The table below gives calculated band gaps for 12 crystals of space group P-4m2, obtained with r2SCAN as implemented in VASP. The calculations use structures previously relaxed with a different method, PBE. Mean atomic mass depends only on the formula, so it is listed as given rather than computed.

```
crystal     mean atomic mass (u)  band gap (eV)
Zr2HfTiO8                     45            2.6
Zn2SeS                        60            2.0
InAlN2                        42            1.4
Cd2SeS                        84            1.2
B2SbAs                        55            1.0
GaAlSb2                       85            0.6
Rb3K3Au2O2                    80            0.4
Ga2SbP                        73            0.3
Ca2Pb3Sb3                    133            0.0
Hg4Te3S                      152            0.0
FeCo3Pt3Mo                   114            0.0
Hg2SeS                       128            0.0
```

The series Zn2SeS 2.0 eV, Cd2SeS 1.2 eV, Hg2SeS 0.0 eV replaces one element by the next member of its group each time, and the band gap decreases throughout. There is a broad tendency for a higher mean atomic mass to go with a smaller band gap. The trend does not hold for Cd2SeS and Ga2SbP. Although Cd2SeS has the higher mean atomic mass of the two (84 u versus 73 u), its band gap of 1.2 eV is larger than that of Ga2SbP (0.3 eV).